For 9 films that contain indium, the minimum direct gap and ionisation energy were calculated with PW91 using GPAW 26.7.0. The results are given below. The calculations used structures previously relaxed with PBE.

| crystal | crystal structure | film | minimum direct gap (eV) | ionisation energy (eV) |
|---|---|---|---|---|
| In2BiSb(11-20) | R3m | 9.5 Å | 0.46 | 4.2 |
| In2SbP(110) | – | 8 Å, Sb at the surface | 0.62 | 4.3 |
| Al5Ga5In5Sb6As9(010) | – | 10 Å, Sb at the surface | 0.45 | 4.4 |
| InCuO2(11-20) | R-3m | 10.1 Å | 0.22 | 4.7 |
| Al4InN5(10-10) | – | 14 Å, In at the surface | 0.71 | 4.7 |
| Ga5InAs3P3(10-10) | P31m | 18.1 Å | 0.92 | 5.0 |
| In2AsP(11-20) | R3m | 6.4 Å | 0.90 | 5.1 |
| GaInAsP(010) | Cm | 4.1 Å | 1.96 | 5.2 |
| AlIn2AsP2(11-20) | P3m1 | 8.3 Å | 1.44 | 5.3 |

The ionisation energy ranges from 4.2 eV for In2BiSb(11-20) to 5.3 eV for AlIn2AsP2(11-20). The minimum direct gap is mostly larger where the ionisation energy is higher, though not in every case. InCuO2(11-20) and In2SbP(110) run against this tendency: InCuO2(11-20) has the higher ionisation energy (4.7 eV against 4.3 eV), yet its minimum direct gap is smaller (0.22 eV against 0.62 eV). Crystals that contain antimony, 3 in number, average an ionisation energy of 4.3 eV. The rest average 5.0 eV.